Here you find calculated band gaps for 8 crystals that contain zinc. The method is r2SCAN, and the program is VASP. Structure relaxation was a separate step. It used another method, PBEsol. The mean atomic mass is not a calculated result. It follows from the formula.

```
crystal           band gap (eV)  mean atomic mass (u)
ZnF2 (rutile)              4.23                  34.5
Zn3AuSbO6 (R-3c)           0.37                  55.5
ZnAl2O4 (spinel)           4.71                  26.2
Mg4ZnCdO6 (P1)             2.54                  30.9
Zn2GeSnP4 (I-4)            1.39                  55.7
MgZnCd2S4 (P3m1)           2.21                  55.3
ZnPbBi2O6 (R3)             2.02                  78.7
MgZn7O8 (Pm)               1.37                  38.1
```

Zn3AuSbO6 has the smallest band gap of all entries. ZnAl2O4 has the largest band gap. Crystals with a higher mean atomic mass tend to have a smaller band gap. Compare ZnPbBi2O6 (mean atomic mass 78.7 u, band gap 2.02 eV) with Zn3AuSbO6 (mean atomic mass 55.5 u, band gap 0.37 eV). ZnPbBi2O6 has the higher mean atomic mass, yet the larger band gap. Zn3AuSbO6 and MgZnCd2S4 have almost the same mean atomic mass, 55.5 u and 55.3 u. Their band gap differs clearly: 0.37 eV for Zn3AuSbO6, 2.21 eV for MgZnCd2S4.